For 12 crystals that contain oxygen, we compute the density and mean nearest-neighbour distance with PET-OMAD-S, using UPET, and collect the results in the table below. We do not calculate the mean atomic mass. We take it from the formula of each crystal.

| crystal | density (g/cm³) | mean nearest-neighbour distance (Å) | mean atomic mass (u) |
|---|---|---|---|
| ZrSeO (P4/nmm) | 7.053 | 2.4140 | 62.06 |
| Na6S5O (P31m) | 2.096 | 2.2668 | 26.19 |
| Ba2ZrHfO6 (Fm-3m) | 7.345 | 2.2512 | 64.04 |
| BaCaZrSnO6 (F-43m) | 5.802 | 2.2178 | 48.33 |
| Ba2CaTeO6 (I4/m) | 5.946 | 2.1797 | 53.83 |
| In3BiO6 (R3) | 7.941 | 2.1608 | 64.94 |
| BaSrScNbO6 (P4/nmm) | 5.646 | 2.1464 | 45.88 |
| SrCaPt3O8 (R3m) | 7.912 | 2.0711 | 64.69 |
| HfO2 (C2/m) | 8.155 | 1.9835 | 70.16 |
| WTeO6 (Fm-3m) | 5.983 | 1.8979 | 50.93 |
| CaV2O6 (C2/m) | 2.963 | 1.7722 | 26.44 |
| SiGe3O8 (C2) | 3.522 | 1.7003 | 31.16 |

Most crystals follow one pattern here: the higher the density, the higher the mean atomic mass. The trend breaks for WTeO6 and Ba2CaTeO6. Although the density of WTeO6 is higher (5.983 g/cm³, compared with 5.946 g/cm³ for Ba2CaTeO6), the mean atomic mass of WTeO6 is lower (50.93 u, compared with 53.83 u). The highest density we find is that of HfO2, 8.155 g/cm³, and the lowest density is that of Na6S5O, 2.096 g/cm³.